Using PBE in VASP, the maximum atomic spin moment and formation energy were calculated for 11 crystals that contain strontium, and these values make up the table below.

```
crystal	structure	max. spin moment of an atom (μB)	formation energy (eV/atom)
SrEuAl8	Cmmm	6.55	-0.262
Sr2Cr2In	C2/c	3.76	0.324
SrCrO2	P4/mmm	3.05	-2.180
Sr2MnCoO6	P4/mmm	2.54	-1.976
Sr3V7B2	P6_3/mmc	2.53	0.492
Sr2Mn17C3	R-3m	2.03	0.111
SrFe9Si5	P6_3/mmc	1.78	-0.293
SrMg2Co9	P6_3/mmc	1.71	0.102
SrCoGe	P2_12_12_1	0.56	-0.285
Ba2SrNi6P6	Immm	0.00	-0.799
SrCo6Si6	Ibam	0.00	-0.486
```

The two ends of the range of formation energy are Sr3V7B2, with the highest formation energy of 0.492 eV/atom, and SrCrO2, with the lowest formation energy of -2.180 eV/atom. For these crystals, the maximum atomic spin moment and the formation energy vary without any clear connection to each other. The crystals Sr2MnCoO6 and Sr3V7B2 show that a similar maximum atomic spin moment does not mean a similar formation energy, since their maximum atomic spin moment values are 2.54 μB and 2.53 μB but their formation energy values are -1.976 eV/atom and 0.492 eV/atom.